## A survey of films with (11-20) faces: computed ionisation energy and minimum direct gap

Gathered in the table are 14 films with (11-20) faces, together with their ionisation energy and minimum direct gap as calculated with GPAW using r2SCAN. Structural relaxation preceded the calculations and was performed with PBEsol.

| crystal | crystal structure | film | ionisation energy (eV) | minimum direct gap (eV) |
|---|---|---|---|---|
| Al3GaO6(11-20) | R-3 | 9.7 Å | 7.746 | 3.82 |
| GaInSbP(11-20) | P3m1 | 6.3 Å | 5.289 | 1.31 |
| Al2CO(11-20) | R3m | 9.7 Å | 5.007 | 0.48 |
| SiC2(11-20) | P-3m1 | 4.4 Å | 4.876 | 0.30 |
| SiGe3(11-20) | P3m1 | 11.8 Å, H-capped | 4.560 | 1.39 |
| AlGaAsN(11-20) | P3m1 | 3.6 Å | 5.739 | 2.64 |
| Ge3Pb2Te5(11-20) | – | 10 Å, Pb at the surface | 4.011 | 0.37 |
| Al2GaP3(11-20) | P3m1 | 7.7 Å | 5.925 | 1.82 |
| CdHgTeSe(11-20) | R3m | 4.5 Å | 5.536 | 1.80 |
| GaInBP3(11-20) | P3m1 | 7.5 Å | 5.305 | 1.27 |
| CdSnTeSe(11-20) | R3m | 6.4 Å | 5.047 | 1.79 |
| Al3AsP2(11-20) | P3m1 | 9.8 Å | 5.833 | 1.34 |
| AlTlAsP(11-20) | P3m1 | 10.3 Å | 5.142 | 1.03 |
| Ga3AsP2(11-20) | P3m1 | 7.8 Å | 5.488 | 1.82 |

Ge3Pb2Te5(11-20) has the lowest ionisation energy in the table, 4.011 eV, whereas that of Al3GaO6(11-20), 7.746 eV, is the highest. In most of these crystals a higher ionisation energy is matched by a larger minimum direct gap, although this holds as a tendency rather than a rule. A counterexample is provided by AlTlAsP(11-20), whose ionisation energy is higher than that of SiGe3(11-20) (5.142 eV against 4.560 eV) while its minimum direct gap is smaller (1.03 eV against 1.39 eV). Another case runs against the tendency. Although the ionisation energy of GaInBP3(11-20) (5.305 eV) is higher than that of CdSnTeSe(11-20) (5.047 eV), its minimum direct gap, at 1.27 eV, is smaller than the 1.79 eV found for CdSnTeSe(11-20). A mean ionisation energy of 5.915 eV is found for the 6 crystals that contain gallium, whereas the others reach an average of 5.002 eV.